In the table that follows, 11 films that contain cadmium are listed together with their minimum direct gap, ionisation energy and surface energy. These values were not measured but calculated, with PBEsol in Quantum ESPRESSO.

```
crystal,crystal structure,film,minimum direct gap (eV),ionisation energy (eV),surface energy (J/m²)
Cd2AsCl(11-20),P3m1,4.4 Å,2.043,5.6,0.14
ZnCd2Hg2S5(100),Imm2,4.1 Å,1.597,5.7,0.29
Cd5Te4Se(100),I-4m2,6.8 Å,1.291,5.3,0.30
ZnCd3Se2S2(11-20),R3m,10.3 Å,1.461,5.8,0.30
MgZn2Cd2Te5(010),Imm2,6.7 Å,1.544,5.2,0.33
ZnCd2SeS2(100),Imm2,4.1 Å,2.162,5.9,0.34
MgCd3Se2S2(010),Cm,4.2 Å,2.258,6.0,0.35
CdS(110),zinc blende,10.4 Å,1.512,5.9,0.43
MgZnCd2S4(11-20),P3m1,6.0 Å,2.351,6.1,0.46
Mg2Zn2CdS5(11-20),R3m,5.9 Å,2.571,6.0,0.53
SrCdF4(11-20),R-3m,5.9 Å,4.083,6.5,0.55
```

Of all the crystals listed, SrCdF4(11-20) had the largest minimum direct gap and Cd5Te4Se(100) the smallest. Crystals with a higher ionisation energy tended to have a larger minimum direct gap as well. This did not hold for CdS(110) and Cd2AsCl(11-20). The ionisation energy of CdS(110) was higher (5.9 eV against 5.6 eV), while its minimum direct gap was smaller (1.512 eV against 2.043 eV).